I have now computed defect formation energy, maximum shift of a host atom and outward shift of the neighbours for 7 lithium vacancies with PET-OMAD-S, running UPET, and the results are collected in the following table.

```
crystal	crystal structure	defect	defect formation energy (eV)	max. shift of a host atom (Å)	mean outward shift of neighbours (Å)
Li2ZnSi3	P3m1	Li vacancy (10-fold site), cell of 23 atoms	0.940	0.11	-0.041
LiAu2	CdI2 type	Li vacancy, +1.2% biaxial strain in the (0001) plane, cell of 26 atoms	1.212	0.10	-0.043
CaLi2	cubic Laves	Li vacancy, cell of 23 atoms	0.640	0.07	-0.066
LiMg2Pt	Heusler	Li vacancy, cell of 31 atoms	0.497	0.10	-0.097
Li2GaRh	F-43m	Li vacancy (next to 4 Li and 4 Rh), cell of 31 atoms	1.125	0.12	-0.108
LiZn	CsCl type	Li vacancy, cell of 31 atoms	0.779	0.18	-0.182
Li2LaAl	Heusler	Li vacancy, cell of 31 atoms	-0.094	0.66	-0.242
```

As far as I can see, the outward shift of the neighbours tends to run against the maximum shift of a host atom: where the maximum shift of a host atom is larger, the outward shift of the neighbours is usually smaller. The trend fails for the Li vacancy in Li2ZnSi3 and the Li vacancy in CaLi2. The Li vacancy in Li2ZnSi3 leads in maximum shift of a host atom, 0.11 Å to 0.07 Å, and yet its outward shift of the neighbours of -0.041 Å is larger than the -0.066 Å of the Li vacancy in CaLi2. Among these results, the Li vacancy in CaLi2 has the smallest maximum shift of a host atom (0.07 Å) and the Li vacancy in Li2LaAl the largest maximum shift of a host atom (0.66 Å). The defect energies are for atoms exchanged with the pure elements, and all defects are neutral.